### Calculated lattice parameter a and elastic constant C33, crystals of space group P3m1 that contain bismuth

For 6 crystals of space group P3m1 that contain bismuth, the lattice parameter a and elastic constant C33 were calculated with PBEsol using VASP. The results are tabulated below. Unlike the other columns, the mean atomic mass followed directly from the formula.

| crystal | a (Å) | C33 (GPa) | mean atomic mass (u) |
|---|---|---|---|
| B3BiSbAs | 3.65 | 248.45 | 73.02 |
| Ga2BiAs | 4.22 | 111.39 | 105.84 |
| Al3Bi2As | 4.33 | 98.44 | 95.64 |
| CaMg2BiP | 4.47 | 77.26 | 65.73 |
| NaLi5Bi2 | 4.82 | 53.14 | 59.46 |
| Ca2BiCl | 4.65 | 46.02 | 81.15 |

The highest elastic constant C33 in the table was found for B3BiSbAs, at 248.45 GPa. The lowest elastic constant C33 was that of Ca2BiCl, at 46.02 GPa. In most cases, a crystal with a larger lattice parameter a showed a lower elastic constant C33. NaLi5Bi2 and Ca2BiCl were one exception. Although NaLi5Bi2 had the larger lattice parameter a (4.82 Å, against 4.65 Å for Ca2BiCl), its elastic constant C33 of 53.14 GPa was higher than the 46.02 GPa of Ca2BiCl. Averaged over the 3 crystals that contain arsenic, the elastic constant C33 was 152.76 GPa, against 58.81 GPa for the rest.